Computed density and formation energy of crystals of space group P4/mmm that contain nickel

The following table holds the density and formation energy of 8 crystals of space group P4/mmm that contain nickel. All values come from calculations with LDA in GPAW 26.7.0.

<table>
<tr><th>crystal</th><th>density (g/cm³)</th><th>formation energy (eV/atom)</th></tr>
<tr><td>Al3NiCu2</td><td>6.1</td><td>−0.38</td></tr>
<tr><td>CoNi3Sn8</td><td>8.7</td><td>−0.23</td></tr>
<tr><td>MnNi6Sn</td><td>9.8</td><td>−0.12</td></tr>
<tr><td>FeNi</td><td>9.2</td><td>−0.04</td></tr>
<tr><td>CoNi3Ge8</td><td>7.7</td><td>−0.25</td></tr>
<tr><td>CoNi3Si8</td><td>5.1</td><td>−0.53</td></tr>
<tr><td>Al8CoNi3</td><td>4.3</td><td>−0.45</td></tr>
<tr><td>Al4CoNi2Ag</td><td>6.6</td><td>−0.49</td></tr>
</table>

Crystals with a higher density mostly have a higher formation energy as well. MnNi6Sn departs from this tendency. Its density is higher than that of FeNi (9.8 g/cm³ against 9.2 g/cm³), but its formation energy is lower (−0.12 eV/atom against −0.04 eV/atom). For the 3 crystals that contain aluminium, the mean density is 5.7 g/cm³, compared with 8.1 g/cm³ for the rest. MnNi6Sn gives the highest density, 9.8 g/cm³. At the other end, Al8CoNi3 gives 4.3 g/cm³. Going down the group in the series CoNi3Si8 5.1 g/cm³, CoNi3Ge8 7.7 g/cm³, CoNi3Sn8 8.7 g/cm³, we see the density increase step by step.